I ran PET-OMat-S calculations in UPET 0.3.1 for 13 crystals of space group Fm-3m that contain sulfur, and the table gives the resulting lattice parameter a and formation energy.

\begin{tabular}{lrr}
\hline
crystal & a (Å) & formation energy (eV/atom) \\
\hline
LaNi2PbS6 & 9.122 & -0.55 \\
SrLaNi2S6 & 9.126 & -0.91 \\
CrMoS6 & 9.170 & 0.13 \\
BaLaNi2S6 & 9.204 & -0.93 \\
Sr2NiWS6 & 9.422 & -0.85 \\
Sr2CoWS6 & 9.437 & -0.86 \\
Zn3WS6 & 9.505 & 0.28 \\
Sr2ZnWS6 & 9.648 & -0.92 \\
ScTaGe2S6 & 9.710 & -0.36 \\
FeCo8S8 & 9.811 & -0.44 \\
Ba2SbAsS6 & 10.004 & -0.83 \\
WPb3S6 & 10.155 & -0.07 \\
Ba2BiSbS6 & 10.354 & -0.86 \\
\hline
\end{tabular}

The smallest lattice parameter a belonged to LaNi2PbS6 (9.122 Å) and the largest lattice parameter a to Ba2BiSbS6 (10.354 Å). Across these crystals, knowing the lattice parameter a told little about the formation energy. Averaged over the 3 crystals that contain lanthanum, the lattice parameter a was 9.151 Å. For the others the mean was 9.722 Å.

These results said nothing about whether each crystal can actually be made. Some of them exist only on paper.